## Computed minimum direct gaps for a set of crystals of three elements

The minimum direct gaps in this table belong to 16 crystals of three elements and result from calculations with PBE+rVV10L in VASP. The structures come from an earlier relaxation with PBE+D3(BJ), not with the method used here. The formula alone fixes the mean atomic mass, so this column does not come from the calculations.

```
crystal   structure  mean atomic mass (u)  minimum direct gap (eV)
W2TeS3         P3m1                  98.6                      1.1
WSeS             Pm                  98.3                      1.1
Mo4Te5S3         Pm                  93.2                      0.9
Hf2SeS3        P3m1                  88.7                      1.4
Sn3Se5S          R3                  87.0                      0.8
Ga2TeSe         R3m                  86.5                      0.3
Ga4TeSe3       P2/m                  80.4                      0.5
HfSnS4        P-3m1                  70.9                      1.6
ZrPtS4         P2/m                  69.1                      0.8
MoSeS          P3m1                  69.0                      0.9
ZrSeS          C2/m                  67.4                      0.5
CdSnO2       P2_1/m                  65.8                      1.0
LiBiO2        P-6m2                  62.0                      1.5
Zr2SeS3        P3m1                  59.6                      1.0
ZnSnO2           Pm                  54.0                      1.2
TiSnS4        P-3m1                  49.1                      0.5
```

The minimum direct gap and the mean atomic mass show no clear relation in this table. The minimum direct gap ranges from 0.3 eV for Ga2TeSe up to 1.6 eV for HfSnS4.